The table below lists density and volume per atom for 7 crystals of space group P6_3/mmc that contain fluorine, calculated with PBE in VASP. Unlike the other columns, mean atomic mass follows from the formula alone.

```
crystal,density (g/cm³),volume per atom (Å³),mean atomic mass (u)
Ta3F,13.65,17.09,140.5
Sn2F,6.51,21.80,85.5
K2WF,6.00,19.46,70.3
CdF2,5.14,16.21,50.1
Li3SeF,2.99,13.20,23.8
CaMg2F,2.00,22.34,26.9
Li3SF,1.99,11.98,14.4
```

Of all entries, Ta3F shows the highest density and Li3SF the lowest: 13.65 g/cm³ against 1.99 g/cm³. In most pairs of crystals, the one with the higher mean atomic mass also has the higher density. CaMg2F and Li3SeF run against this tendency. CaMg2F has the higher mean atomic mass, 26.9 u against 23.8 u, yet its density is lower: 2.00 g/cm³ against 2.99 g/cm³. The lower density of CaMg2F comes from looser packing, not from lighter atoms. Its volume per atom is 22.34 Å³, compared with 13.20 Å³ for Li3SeF, while its atoms are the heavier ones. PBE usually gives volumes slightly larger than measured, and so densities slightly too low.